Results for crystals of four elements: effective hole mass and band gap

The table lists effective hole mass and band gap for 7 crystals of four elements, calculated with mBJ in VASP. The crystal structures were relaxed with rVV10 beforehand.

| crystal | structure | hole mass (mₑ) | band gap (eV) |
|---|---|---|---|
| AlB2PN2 | Cm | 1.35 | 2.39 |
| GaB2PN2 | Cm | 1.46 | 2.36 |
| InB2PN2 | Cm | 1.31 | 1.26 |
| ZnGe2SnO4 | Pmm2 | 1.12 | 1.82 |
| Al2B2AsN3 | Pmm2 | 1.76 | 1.92 |
| ZnGeSn2O4 | Pm | 0.71 | 1.40 |
| Sn4TeSeS2 | Pm | 0.40 | 0.78 |

The largest effective hole mass in the table belongs to Al2B2AsN3 (1.76 mₑ), the smallest to Sn4TeSeS2 (0.40 mₑ). A larger effective hole mass mostly goes with a larger band gap in this table. Al2B2AsN3 and AlB2PN2 do not follow this tendency. Al2B2AsN3 has the larger effective hole mass (1.76 mₑ against 1.35 mₑ), but its band gap is smaller (1.92 eV against 2.39 eV). Along the series AlB2PN2 1.35 mₑ, GaB2PN2 1.46 mₑ, InB2PN2 1.31 mₑ, where one element moves down its group, the effective hole mass does not change in one direction throughout. These calculations do not show whether all of these crystals can be made. Some of them exist only on paper.